## Crystals that contain sulfur: calculated minimum optical phonon frequency and mean nearest-neighbour distance

The table below lists the minimum optical phonon frequency and mean nearest-neighbour distance of 18 crystals that contain sulfur, calculated with SevenNet-l3i5 in SevenNet.

```
crystal             min. optical phonon at Γ (cm⁻¹)  mean nearest-neighbour distance (Å)
ErAgSO (I-4m2)                               −239.6                               2.4574
ReMoC2S2 (P2/m)                              −174.3                               2.1685
YAlS3 (R-3c)                                 −129.7                               2.4651
Zn2Sn3S5 (I4/mmm)                            −111.6                               2.5515
BaSrPb2S6 (I-42m)                             −85.0                               2.6326
Ba3ZrTi2S9 (P4mm)                             −81.6                               2.6231
Ni2TeS (P-6m2)                                −66.9                               2.5224
Hg4TeSeS2 (Cm)                                 13.6                               2.6474
Cd2PbS3 (Imm2)                                 26.0                               2.6154
LiAlS2 (P3m1)                                  27.7                               2.2503
SrLi4CS (P-6m2)                                35.7                               2.2999
Cd3TeSeS (Cm)                                  37.6                               2.6553
TlBiS2 (R-3m)                                  37.9                               2.9539
InAgS2 (I-42d)                                 38.8                               2.5250
MnCu2SiS4 (Pmn2_1)                             55.3                               2.2217
CaLi2ZrS4 (Pc)                                 64.1                               2.5757
Mg2SO4 (P2/c)                                  71.2                               1.6510
CaBe2CS (P3m1)                                165.8                               2.0374
```

Within this set, the minimum optical phonon frequency does not follow the mean nearest-neighbour distance in any clear way. The minimum optical phonon frequency ranges from −239.6 cm⁻¹ for ErAgSO to 165.8 cm⁻¹ for CaBe2CS. Zn2Sn3S5 and CaLi2ZrS4 differ little in mean nearest-neighbour distance (2.5515 Å and 2.5757 Å) but markedly in minimum optical phonon frequency (−111.6 cm⁻¹ and 64.1 cm⁻¹). Imaginary phonon frequencies are listed in the table as negative values. Any such entry indicates that the structure, as given, is not stable. The calculations say nothing about whether these crystals can all be made. Some of them exist only on paper.